Young's modulus and maximum atomic spin moment in a set of crystals with the Heusler structure

We used the unnamed code with r2SCAN to calculate the Young's modulus and maximum atomic spin moment of 11 crystals with the Heusler structure. The table shows what came out.

| crystal | Young's modulus (GPa) | max. spin moment of an atom (μB) |
|---|---|---|
| MnNi2Sn | 128 | 3.848 |
| MnCo2Sb | 228 | 3.597 |
| FeRu2Sn | 262 | 3.350 |
| InFeCo2 | 194 | 3.063 |
| GaFeCo2 | 272 | 2.949 |
| AlFeCo2 | 299 | 2.946 |
| MnGaCo2 | 259 | 2.945 |
| ErYCu2 | 96 | 2.869 |
| VRuGe2 | 46 | 2.200 |
| Ti2VPt | 187 | 1.553 |
| TiCo2Sn | 233 | 1.255 |

The highest Young's modulus we found belongs to AlFeCo2, at 299 GPa. The lowest belongs to VRuGe2, at 46 GPa. Comparing the Young's modulus with the maximum atomic spin moment does not show a clear pattern for these crystals. On average, the Young's modulus is 248 GPa for the 6 crystals that contain cobalt and 144 GPa for the rest. We can follow a single element down its group in AlFeCo2 299 GPa, GaFeCo2 272 GPa, InFeCo2 194 GPa. The Young's modulus decreases at each step.